The table below lists the minimum direct gaps of 13 crystals of space group Fm-3m, as I calculated them with PBE in FLEUR. The crystal structures come from an earlier relaxation with PBEsol. The mean atomic mass in the table is not a calculated result. It follows from the formula.

| crystal | minimum direct gap (eV) | mean atomic mass (u) |
|---|---|---|
| Cs3AlF6 | 6.7 | 54.0 |
| BaSrHf2O6 | 3.8 | 67.8 |
| LuYAl2O6 | 3.0 | 41.4 |
| ScTaPb2O6 | 2.6 | 73.6 |
| ZrSnPb2O6 | 2.6 | 72.0 |
| K2TiCl6 | 2.1 | 37.6 |
| Na2TaNbO6 | 2.0 | 41.6 |
| KLaTi2O6 | 1.8 | 37.0 |
| Ti2SnPbO6 | 1.3 | 51.8 |
| Rb3Sb | 0.8 | 94.5 |
| K2NbBiO6 | 0.5 | 47.6 |
| Na3Sb | 0.5 | 47.7 |
| K2TlAgF6 | 0.2 | 50.4 |

I see no clear relation between the mean atomic mass and the minimum direct gap in this table. The minimum direct gap of Cs3AlF6, 6.7 eV, is the largest in the table, and that of K2TlAgF6, 0.2 eV, is the smallest.